### Calculated mean nearest-neighbour distance and net spin moment per atom of crystals that contain oxygen

For 15 crystals that contain oxygen, we worked out the mean nearest-neighbour distance and net spin moment per atom. The method was PBEsol, and the program was VASP 6.6.1. The table shows the values. The mean atomic mass is not a calculated result. It follows from the formula.

| crystal | mean atomic mass (u) | mean nearest-neighbour distance (Å) | net moment per atom (μB) |
|---|---|---|---|
| BaNi2P2O8 (R-3) | 34 | 1.7236 | 0.00 |
| La2NiBiO6 (P4/mmm) | 64 | 2.1201 | 0.04 |
| MgCdCuO3 (P3m1) | 41 | 2.0130 | 0.10 |
| TiNbO4 (Pc) | 34 | 1.9870 | 0.14 |
| Sr2ZrRuO6 (C2/m) | 46 | 2.0976 | 0.20 |
| MnCoC2O6 (R-3) | 23 | 1.4596 | 0.20 |
| Li2TaOsO6 (R3) | 48 | 1.9606 | 0.21 |
| LiNiPO4 (Pnma) | 23 | 1.6939 | 0.29 |
| SrRu2PbO6 (I-42m) | 59 | 2.0907 | 0.29 |
| Ti2MnSnO6 (R3) | 37 | 1.9580 | 0.50 |
| VCrO4 (Cmcm) | 28 | 1.7512 | 0.50 |
| CdFeSO (R3m) | 54 | 2.2994 | 0.93 |
| Ba2Mn2As2O (P6_3/mmc) | 79 | 2.4662 | 1.37 |
| Mn3WO6 (R-3) | 44 | 1.9661 | 1.50 |
| LiGdO2 (I4_1/amd) | 49 | 2.2548 | 1.75 |

The mean nearest-neighbour distance and the mean atomic mass tend to rise together. A crystal with a larger mean nearest-neighbour distance usually has a higher mean atomic mass too. MgCdCuO3 and Li2TaOsO6 go against this trend. The mean nearest-neighbour distance of MgCdCuO3 is larger (2.0130 Å against 1.9606 Å). But its mean atomic mass is lower (41 u against 48 u). The mean nearest-neighbour distance is largest for Ba2Mn2As2O, at 2.4662 Å. It is smallest for MnCoC2O6, at 1.4596 Å.